The rows hold 17 point defects in crystals that contain oxygen. Their maximum gap near the Fermi level and defect formation energy are calculated values, obtained with r2SCAN in VASP 6.6.1.

<table>
<tr><th>crystal</th><th>crystal structure</th><th>defect</th><th>max. gap near the Fermi level (eV)</th><th>defect formation energy (eV)</th></tr>
<tr><td>InCu7O4</td><td>C2/m</td><td>In-on-Cu antisite (site 2 of 4), cell of 36 atoms</td><td>0.3</td><td>−0.03</td></tr>
<tr><td>Cu3AgO2</td><td>R-3m</td><td>H interstitial, cell of 25 atoms</td><td>0.7</td><td>0.89</td></tr>
<tr><td>CdSbO3</td><td>R3</td><td>F interstitial, cell of 31 atoms</td><td>0.7</td><td>−2.46</td></tr>
<tr><td>Na2NiO2</td><td>Immm</td><td>Ni vacancy, cell of 34 atoms</td><td>1.1</td><td>3.35</td></tr>
<tr><td>Mg3Zn5O8</td><td>Pm</td><td>O vacancy (site 3 of 8), cell of 31 atoms</td><td>1.5</td><td>5.90</td></tr>
<tr><td>Ba3Nb2ZnO9</td><td>P-3m1</td><td>O vacancy (next to 1 Nb and 1 Zn), cell of 29 atoms</td><td>1.6</td><td>5.95</td></tr>
<tr><td>MgZn3O4</td><td>P3m1</td><td>Zn-on-Mg antisite, cell of 32 atoms</td><td>1.6</td><td>2.52</td></tr>
<tr><td>MgZnO2</td><td>C2/m</td><td>O vacancy (next to 4 Mg and 2 Zn), cell of 23 atoms</td><td>1.8</td><td>6.16</td></tr>
<tr><td>NiCO3</td><td>R-3c</td><td>O interstitial, cell of 41 atoms</td><td>1.9</td><td>3.64</td></tr>
<tr><td>Zr2HfTiO8</td><td>I-4</td><td>Hf vacancy, cell of 47 atoms</td><td>2.4</td><td>17.34</td></tr>
<tr><td>CsIO3</td><td>R3m</td><td>O interstitial, cell of 36 atoms</td><td>2.5</td><td>1.63</td></tr>
<tr><td>Hf4Ti2SiGeO16</td><td>P-4m2</td><td>Ti-on-Hf antisite (site 1 of 3), cell of 24 atoms</td><td>2.7</td><td>3.20</td></tr>
<tr><td>HfGe2SnO8</td><td>I-4</td><td>H interstitial, cell of 25 atoms</td><td>2.9</td><td>2.12</td></tr>
<tr><td>SrTa2O6</td><td>P4/mmm</td><td>Sr interstitial, cell of 37 atoms</td><td>2.9</td><td>−2.60</td></tr>
<tr><td>TiZnO3</td><td>R-3</td><td>O interstitial, cell of 41 atoms</td><td>3.2</td><td>1.94</td></tr>
<tr><td>SiGeO4</td><td>I4_1md</td><td>O vacancy (next to 2 Ge and 1 Si), cell of 47 atoms</td><td>3.6</td><td>5.45</td></tr>
<tr><td>Mg3ZnO4</td><td>Cmmm</td><td>Zn-on-Mg antisite (site 2 of 2), cell of 32 atoms</td><td>3.9</td><td>2.96</td></tr>
</table>

In this table the defect formation energy neither rises nor falls with the maximum gap near the Fermi level in any clear way. Split the table. The 3 crystals that contain germanium average 3.1 eV in maximum gap near the Fermi level, the remaining ones 1.9 eV.

These defect energies assume no charge and exchange of atoms with the pure elements.